**Chlorine vacancies, defect formation energy, outward shift of the neighbours and maximum shift of a host atom**

Here are 15 chlorine vacancies. Their defect formation energy, outward shift of the neighbours and maximum shift of a host atom were calculated with PET-OMat-S in UPET 0.3.1.

```
crystal,crystal structure,defect,defect formation energy (eV),mean outward shift of neighbours (Å),max. shift of a host atom (Å)
KSn2Cl5,I4/mcm,"Cl vacancy (1-fold site), cell of 31 atoms",2.85,-0.475,0.695
Rb4FeSbCl12,P4/mmm,"Cl vacancy (site 2 of 4), cell of 35 atoms",1.17,-0.221,0.676
Cd2AgCCl,P4mm,"Cl vacancy, cell of 29 atoms",1.66,-0.046,0.543
Cu3TeS3Cl,R3m,"Cl vacancy, cell of 31 atoms",1.85,0.375,0.385
CoCl2,–,"Cl vacancy, sheet, cell of 35 atoms",1.74,0.340,0.342
K2BrCl,P4/mmm,"Cl vacancy, cell of 31 atoms",3.94,0.154,0.336
CaH2CClO3,C2/m,"Cl vacancy, cell of 31 atoms",2.77,0.173,0.279
NaCl,rock salt,"Cl vacancy, cell of 53 atoms",3.79,0.263,0.263
LiCl,rock salt,"Cl vacancy, cell of 53 atoms",-0.16,0.255,0.255
KAuCl4,P2_1/c,"Cl vacancy (site 2 of 4), cell of 23 atoms",1.69,0.075,0.250
Cs4PCl,Pmc2_1,"Cl vacancy, cell of 23 atoms",4.36,0.069,0.222
Li6VCl8,Fm-3m,"Cl vacancy (6-fold site), cell of 29 atoms",4.71,0.182,0.203
Ca2AsCl,P3m1,"Cl vacancy, +1.5% biaxial strain in the (0001) plane, cell of 35 atoms",4.47,0.125,0.167
Ca6BiPCl6,P4/mmm,"Cl vacancy (site 2 of 3), cell of 27 atoms",4.35,0.081,0.081
KCl,rock salt,"Cl vacancy, cell of 31 atoms",0.34,0.059,0.059
```

I see no consistent link between the defect formation energy and the outward shift of the neighbours in these data.